The following table gives ionisation energy, electron affinity and band gap for 8 films that contain sulfur. The values were obtained from PBE calculations performed with GPAW 26.7.0. Prior to these calculations, all structures were relaxed using LDA.

<table>
<tr><th>crystal</th><th>crystal structure</th><th>film</th><th>ionisation energy (eV)</th><th>electron affinity (eV)</th><th>band gap (eV)</th></tr>
<tr><td>PbS(001)</td><td>rock salt</td><td>14.6 Å</td><td>4.0</td><td>3.306</td><td>0.669</td></tr>
<tr><td>Mg2CdHg2Te3S2(010)</td><td>Cm</td><td>4.4 Å</td><td>5.6</td><td>3.356</td><td>2.276</td></tr>
<tr><td>Fe3Se2S4(001)</td><td>–</td><td>8 Å, Se at the surface</td><td>4.3</td><td>3.945</td><td>0.402</td></tr>
<tr><td>FeS2(001)</td><td>–</td><td>8 Å, S at the surface</td><td>4.5</td><td>3.987</td><td>0.518</td></tr>
<tr><td>Cd2SeS(100)</td><td>Pmn2_1</td><td>8.3 Å</td><td>5.9</td><td>4.098</td><td>1.800</td></tr>
<tr><td>CdHgSeS(11-20)</td><td>P3m1</td><td>8.4 Å</td><td>5.7</td><td>4.328</td><td>1.342</td></tr>
<tr><td>ScIn3Te2S2(100)</td><td>–</td><td>8 Å, S at the surface</td><td>5.6</td><td>4.707</td><td>0.910</td></tr>
<tr><td>ZrSnS4(110)</td><td>Imma</td><td>7.6 Å</td><td>6.1</td><td>5.137</td><td>0.973</td></tr>
</table>

The table shows a tendency for band gap and ionisation energy to increase together: where the band gap is larger, the ionisation energy is mostly higher. The tendency does not hold for Mg2CdHg2Te3S2(010) and ZrSnS4(110). Although Mg2CdHg2Te3S2(010) has a larger band gap (2.276 eV, against 0.973 eV for ZrSnS4(110)), its ionisation energy of 5.6 eV is lower than the 6.1 eV of ZrSnS4(110).

The 3 crystals that contain cadmium have a mean band gap of 1.806 eV, compared with 0.694 eV for the rest. Of all entries, the band gap is largest for Mg2CdHg2Te3S2(010), at 2.276 eV, and smallest for Fe3Se2S4(001), at 0.402 eV.